**Crystals that contain aluminium: volume per atom and density**

Calculations with PBEsol+D3(BJ) in GPAW 26.7.0 supply the volume per atom and density of 12 crystals that contain aluminium, which the following table sets side by side. The mean atomic mass does not come from the calculations. It follows directly from the chemical formula.

| crystal | structure | volume per atom (Å³) | density (g/cm³) | mean atomic mass (u) |
|---|---|---|---|---|
| TiAl3 | Pmm2 | 15.27 | 3.5 | 32.20 |
| TiAl3 | Cu3Au type | 14.80 | 3.6 | 32.20 |
| Al3Cu | Cu3Au type | 14.22 | 4.2 | 36.12 |
| TiAl | WC type | 15.52 | 4.0 | 37.42 |
| Al2Cu | I4/mcm | 13.95 | 4.7 | 39.17 |
| Ti3Al | Fm-3m | 15.41 | 4.6 | 42.65 |
| AlNi | CsCl type | 11.43 | 6.2 | 42.84 |
| BaAl4 | I4/mmm | 22.20 | 3.7 | 49.05 |
| Zr2AlSi | Amm2 | 17.71 | 5.6 | 59.38 |
| AlRh | CsCl type | 12.85 | 8.4 | 64.95 |
| AlIr | CsCl type | 13.02 | 14.0 | 109.60 |
| AlPt | CsCl type | 13.94 | 13.2 | 111.03 |

The volume per atom ranges from 11.43 Å³ for AlNi up to 22.20 Å³ for BaAl4. The table shows an opposing tendency: a larger volume per atom usually goes with a lower density.

With a volume per atom of 17.71 Å³, Zr2AlSi outranks TiAl3 (Cu3Au type) at 14.80 Å³. Its density, however, comes out higher: 5.6 g/cm³ for Zr2AlSi against 3.6 g/cm³ for TiAl3 (Cu3Au type). Although its atoms take up more room, Zr2AlSi is denser than TiAl3 (Cu3Au type). Density equals mean atomic mass over volume per atom, and the mean atomic mass of Zr2AlSi is 59.38 u, compared with 32.20 u for TiAl3 (Cu3Au type). That heavier mass explains the difference. A further counterexample comes from TiAl and TiAl3 (Pmm2). TiAl carries the larger volume per atom (15.52 Å³ against 15.27 Å³), and still its density comes out higher, at 4.0 g/cm³ compared with 3.5 g/cm³ for TiAl3 (Pmm2). Heavier atoms make up for the extra space. The atoms of TiAl average 37.42 u, those of TiAl3 (Pmm2) only 32.20 u, so TiAl ends up denser even with the larger volume per atom, because density is mean atomic mass over volume per atom. With a volume per atom of 13.95 Å³ against 13.94 Å³, Al2Cu and AlPt look alike, yet their densities differ clearly: 4.7 g/cm³ for Al2Cu, 13.2 g/cm³ for AlPt.